Table of computed density and width of the top valence band for crystals that contain germanium

Listed below are 7 crystals that contain germanium together with their density and width of the top valence band. These quantities were computed with PBE, and the calculations were run in the unnamed plane-wave code.

```
crystal       structure  density (g/cm³)  top valence band width (eV)
Mg2Ge      antifluorite              3.0                          2.6
GeO2             rutile              5.9                          1.8
ZnCu2GeS4           I-4              4.3                          0.9
Ge2Sb2Te5         P-3m1              6.1                          0.8
Ge3N4            P6_3/m              5.1                          1.2
GeO2             P3_121              4.0                          0.2
BaAg2GeS4         I-42m              4.7                          1.3
```

Among the crystals in the table, Mg2Ge has the largest width of the top valence band, at 2.6 eV, and GeO2 (P3_121) has the smallest width of the top valence band, at 0.2 eV. Within this table, the density and the width of the top valence band show no clear relation to each other.